### Results for crystals of two elements: mean nearest-neighbour distance, minimum direct gap and elastic constant C13

Below are the calculated mean nearest-neighbour distance, minimum direct gap and elastic constant C13 of 16 crystals of two elements. The calculations used HSE06 as implemented in the unnamed code.

| crystal | mean nearest-neighbour distance (Å) | minimum direct gap (eV) | C13 (GPa) |
|---|---|---|---|
| CO2 (I-42d) | 1.383 | 10.4 | 130.56 |
| SiO2 (I-42d) | 1.610 | 7.6 | 15.67 |
| GeO2 (I-42d) | 1.740 | 6.0 | 23.61 |
| SnO2 (I-42d) | 1.932 | 4.1 | 12.82 |
| TiO2 (rutile) | 1.939 | 3.4 | 172.07 |
| NbO2 (I4_1/a) | 1.947 | 1.6 | 176.55 |
| ZnO (wurtzite) | 1.977 | 2.5 | 104.41 |
| Y2O3 (P-3m1) | 2.264 | 6.1 | 98.95 |
| ZnS (wurtzite) | 2.349 | 3.3 | 43.12 |
| ZnS (R3m) | 2.349 | 3.3 | 43.08 |
| ZnSe (R3m) | 2.468 | 2.4 | 35.32 |
| ZnTe (R3m) | 2.660 | 2.2 | 25.22 |
| Y2S3 (P-3m1) | 2.721 | 3.0 | 57.98 |
| MgTe (R3m) | 2.798 | 3.3 | 24.99 |
| CdTe (R3m) | 2.841 | 1.5 | 25.69 |
| La2Se3 (P-3m1) | 2.996 | 2.6 | 42.51 |

Among these crystals, NbO2 has the highest elastic constant C13, 176.55 GPa, and SnO2 has the lowest, 12.82 GPa. Sorting the crystals by elastic constant C13 does not bring any clear order into their minimum direct gaps. Among the 8 crystals that contain oxygen, the elastic constant C13 averages 91.83 GPa. For the remaining crystals, the average is 37.24 GPa.